**Table of Poisson's ratio, bulk modulus, band gap and longitudinal speed of sound for crystals that contain fluorine**

The table lists the Poisson's ratio, bulk modulus, band gap and longitudinal speed of sound of 9 crystals that contain fluorine. All values were calculated with PBE in SIESTA 5.4.2.

| crystal | structure | Poisson's ratio | bulk modulus (GPa) | band gap (eV) | longitudinal speed of sound (km/s) |
|---|---|---|---|---|---|
| LaOF | R-3m | 0.30 | 111 | 4.3 | 5.51 |
| SnPbF4 | P4/mmm | 0.38 | 79 | 3.2 | 4.05 |
| SnF2 | fluorite | 0.40 | 72 | 3.2 | 4.25 |
| MgCdNF | P3m1 | 0.36 | 68 | 0.0 | 4.70 |
| AlGaF6 | R-3 | 0.09 | 45 | 5.6 | 5.46 |
| Cs2NaGaF6 | Fm-3m | 0.28 | 37 | 5.7 | 3.70 |
| AlF3 | R-3c | −0.04 | 35 | 7.5 | 6.06 |
| NaAsF6 | Fm-3m | 0.36 | 24 | 4.4 | 3.65 |
| Rb2MnF6 | Fm-3m | 0.31 | 18 | 2.7 | 2.82 |

- The Poisson's ratio ranges from -0.04 for AlF3 to 0.40 for SnF2.
- The band gap and the Poisson's ratio tend to move in opposite directions. A larger band gap mostly goes with a lower Poisson's ratio.
- SnF2 is an exception. Its band gap is larger than that of MgCdNF (3.2 eV against 0.0 eV). But its Poisson's ratio is higher: 0.40 against 0.36.